**Maximum gap near the Fermi level and maximum atomic spin moment of point defects in crystals that contain hafnium**

We calculated the maximum gap near the Fermi level and maximum atomic spin moment of 12 point defects in crystals that contain hafnium with PBEsol, using CP2K. The results are listed below. The geometries used here come from earlier relaxations with r2SCAN.

| crystal | crystal structure | defect | max. gap near the Fermi level (eV) | max. spin moment of an atom (μB) |
|---|---|---|---|---|
| HfSn3O8 | Cmmm | Sn vacancy (site 2 of 2), cell of 23 atoms | 2.46 | 0.00 |
| ZrHfGe2O8 | P422 | Y-doped, cell of 48 atoms | 3.60 | 0.04 |
| ZrHf2TiO8 | I-4 | Sc-doped, cell of 24 atoms | 3.16 | 0.21 |
| HfO2 | P2_1/c | Cd-doped, cell of 24 atoms | 3.91 | 0.45 |
| HfW2O8 | P-3m1 | Ta-doped, cell of 33 atoms | 3.62 | 0.63 |
| HfTiAl4O10 | Amm2 | 10% N | 2.13 | 0.73 |
| HfTiO4 | P2_1/m | N-doped, cell of 24 atoms | 2.40 | 0.78 |
| SrHfO3 | Cmcm | 8.33% N | 2.35 | 0.84 |
| HfGeO4 | I4_1/a | N-doped, cell of 24 atoms | 2.66 | 0.85 |
| Hf2SN2 | P-3m1 | V-doped, cell of 30 atoms | 0.39 | 1.05 |
| ZrHfTi2O8 | Cmm2 | 25% V | 1.20 | 1.06 |
| Hf3N4 | I-43d | Cr-doped, cell of 28 atoms | 0.29 | 2.23 |

Compared pair by pair, the crystal whose maximum atomic spin moment is larger usually has the smaller maximum gap near the Fermi level. The tendency does not hold for Ta-doped HfW2O8 and the Sn vacancy in HfSn3O8. Although Ta-doped HfW2O8 has a larger maximum atomic spin moment (0.63 μB against 0.00 μB), its maximum gap near the Fermi level of 3.62 eV is larger than the 2.46 eV of the Sn vacancy in HfSn3O8. The maximum atomic spin moment ranges from 0.00 μB for the Sn vacancy in HfSn3O8 to 2.23 μB for Cr-doped Hf3N4.